# Band gaps of crystals that contain tellurium

For 11 crystals that contain tellurium, the band gaps were calculated with HSE06, using VASP 6.6.1. The results are gathered in the table below. The crystal structures were relaxed beforehand with PBEsol, a different method from the one used for these values. The column with the mean atomic mass is not calculated. Its values follow from the formula of each crystal.

```
crystal          structure  mean atomic mass (u)  band gap (eV)
Li4Al2Ga2Te5Se3         P1                    69          2.739
Pb4TeSe2S             P4mm                   143          0.624
B2Te5                 I4/m                    94          1.123
HgTe              P6_3/mmc                   164          0.000
CaGaInTe4              I-4                   105          1.272
Mg3ZnTe4                Cm                    81          2.611
SrTeO3              P2_1/m                    53          2.415
MgGa2Te3Se              P1                    89          2.264
Hg6Te5Se              P3m1                   160          0.000
Mg2HgTe2Se           I-4m2                    97          1.596
Sn6TeSe3S4              P1                    86          0.000
```

Crystals with a larger band gap tend to have a lower mean atomic mass. CaGaInTe4 and Sn6TeSe3S4 are one example that goes against this tendency. CaGaInTe4 has the larger band gap (1.272 eV against 0.000 eV), but its mean atomic mass is higher: 105 u against 86 u. On average, the band gap is 2.157 eV for the 3 crystals that contain magnesium and 1.022 eV for the rest.